### Results for crystals that contain magnesium: band gaps

This table gives the band gaps of 12 crystals that contain magnesium as calculated with HSE06@PBE in GPAW. Lattice and atomic positions were taken from an earlier relaxation carried out with PBE. The column of mean atomic mass comes from the formula, not from the calculations.

```
crystal     structure  band gap (eV)  mean atomic mass (u)
Rb2Mg2BiSb       P4mm          1.215                  91.7
MgHgSe2          P3m1          0.977                  95.7
Mg3CdTe4        P-43m          2.505                  87.0
Mg3BeO4            Cm          5.377                  18.2
Mg3Te2Se         P3m1          2.576                  67.8
Mg3CdF8         Pm-3m          6.661                  28.1
MgTe2            Pa-3          1.769                  93.2
MgZnSe2           R3m          2.466                  61.9
Mg2SiO4        I4/mmm          5.265                  20.1
MgCdS2           P3m1          2.843                  50.2
MgHfO3           Cmce          4.870                  50.2
MgZn6CdO8        Imm2          2.511                  41.1
```

No crystal here exceeds Mg3CdF8 in band gap, which reaches 6.661 eV, and none falls below MgHgSe2, which comes to 0.977 eV. The band gap and the mean atomic mass move mostly in opposite directions: a larger band gap usually goes with a lower mean atomic mass. MgCdS2 and MgZn6CdO8 go against this tendency: MgCdS2 has the larger band gap (2.843 eV against 2.511 eV), yet its mean atomic mass is higher, 50.2 u against 41.1 u. Close agreement in band gap between Mg3CdTe4 and MgZn6CdO8, at 2.505 eV and 2.511 eV, is not matched in mean atomic mass, which comes to 87.0 u and 41.1 u respectively. The 4 crystals that contain oxygen have a mean band gap of 4.506 eV, the others one of 2.627 eV.